Table of gap between filled and empty levels and defect formation energy for point defects in crystals that contain sulfur

We calculate the gap between filled and empty levels and defect formation energy of 9 point defects in crystals that contain sulfur with PBE+D3(BJ) in ABINIT, and the table below gives the results.

| crystal | crystal structure | defect | gap between filled and empty levels (eV) | defect formation energy (eV) |
|---|---|---|---|---|
| Se5S | C2 | Se-on-S antisite, cell of 36 atoms | 0.64 | 0.0 |
| BiSCl | Pnma | S-on-Cl antisite, cell of 24 atoms | 0.22 | 2.3 |
| SnSeS | P3m1 | Sn-on-S antisite (site 1 of 2), cell of 24 atoms | 0.00 | 1.4 |
| Al4SeS3 | P3m1 | Se interstitial, cell of 33 atoms | 1.11 | -0.2 |
| Al2SeS | P-6m2 | S interstitial, +1.5% biaxial strain in the (0001) plane, cell of 33 atoms | 1.16 | -1.1 |
| Sn4Se3S5 | Cm | Se-on-S antisite (site 1 of 5), cell of 24 atoms | 0.56 | 0.3 |
| Bi4Te3S3 | Cm | S vacancy (site 2 of 3), cell of 29 atoms | 0.56 | 2.2 |
| InSb3S6 | R3m | S vacancy (site 1 of 6), cell of 29 atoms | 0.29 | 1.5 |
| Sn3Se5S | P3m1 | S-on-Se antisite (site 2 of 5), cell of 36 atoms | 0.51 | -0.3 |

Crystals with a higher defect formation energy mostly have a smaller gap between filled and empty levels. The tendency does not hold for the Se-on-S antisite in Se5S and the S-on-Se antisite in Sn3Se5S. Although the Se-on-S antisite in Se5S has the higher defect formation energy of the two, 0.0 eV against -0.3 eV, its gap between filled and empty levels of 0.64 eV is larger than the 0.51 eV of the S-on-Se antisite in Sn3Se5S. The Sn-on-S antisite in SnSeS gives the smallest gap between filled and empty levels we find in this table, 0.00 eV, while the S interstitial in Al2SeS gives the largest gap between filled and empty levels, 1.16 eV.

Defect energies refer to neutral defects, with atoms exchanged with the pure elements.